Crystals of the CdI2 type: density, mean nearest-neighbour distance and lattice parameter c

For 6 crystals of the CdI2 type, density, mean nearest-neighbour distance and lattice parameter c were calculated with vdW-DF3-opt2 using Quantum ESPRESSO. The results are tabulated below. The mean atomic mass column follows directly from each formula and was not calculated.

<table>
<tr><th>crystal</th><th>density (g/cm³)</th><th>mean atomic mass (u)</th><th>mean nearest-neighbour distance (Å)</th><th>c (Å)</th></tr>
<tr><td>SiO2</td><td>3.5</td><td>20.0</td><td>1.804</td><td>4.55</td></tr>
<tr><td>SiS2</td><td>2.8</td><td>30.7</td><td>2.319</td><td>5.80</td></tr>
<tr><td>ZrS2</td><td>3.9</td><td>51.8</td><td>2.563</td><td>5.78</td></tr>
<tr><td>SiSe2</td><td>4.8</td><td>62.0</td><td>2.483</td><td>6.11</td></tr>
<tr><td>HfS2</td><td>6.1</td><td>80.9</td><td>2.544</td><td>5.80</td></tr>
<tr><td>HfTe2</td><td>8.1</td><td>144.6</td><td>2.879</td><td>6.66</td></tr>
</table>

The mean atomic mass and the mean nearest-neighbour distance largely follow each other: a higher mean atomic mass usually comes with a larger mean nearest-neighbour distance. One exception is SiSe2 compared with ZrS2: its mean atomic mass is higher (62.0 u against 51.8 u), but its mean nearest-neighbour distance is smaller (2.483 Å against 2.563 Å). The largest mean nearest-neighbour distance is found for HfTe2 and the smallest mean nearest-neighbour distance for SiO2, at 2.879 Å and 1.804 Å. Along SiO2 1.804 Å, SiS2 2.319 Å, SiSe2 2.483 Å, where only one element changes down its group, the mean nearest-neighbour distance rises at each step.